The following table holds calculated values of the distance to the site's neighbours and change in volume per atom for 8 boron-doped crystals. The calculations were done with r2SCAN in the unnamed plane-wave code.

| crystal | crystal structure | defect | mean distance to neighbours (Å) | change in volume (%) |
|---|---|---|---|---|
| Y4HfN5 | I4/m | B-doped, cell of 30 atoms | 2.43 | 2.08 |
| Ti8C5 | R-3m | B-doped, cell of 26 atoms | 2.21 | 1.28 |
| TaC | rock salt | B-doped, cell of 32 atoms | 2.23 | 0.53 |
| LiTaO3 | R3c | B-doped, cell of 40 atoms | 2.15 | -1.06 |
| Si | Cmcm | B-doped, cell of 36 atoms | 2.07 | -2.60 |
| Si3C | Imm2 | B-doped, cell of 32 atoms | 1.83 | -2.81 |
| SiGe | P3m1 | B-doped, cell of 24 atoms | 2.13 | -3.43 |
| GaN | zinc blende | B-doped, cell of 32 atoms | 1.65 | -3.65 |

The change in volume per atom and the distance to the site's neighbours broadly rise together: the crystals with a larger change in volume per atom mostly have a larger distance to the site's neighbours. An exception is seen with B-doped Ti8C5 and B-doped TaC: B-doped Ti8C5 has the larger change in volume per atom (1.28 % against 0.53 %), yet its distance to the site's neighbours (2.21 Å) is smaller than that of B-doped TaC (2.23 Å). The distance to the site's neighbours is largest for B-doped Y4HfN5 (2.43 Å) and smallest for B-doped GaN (1.65 Å).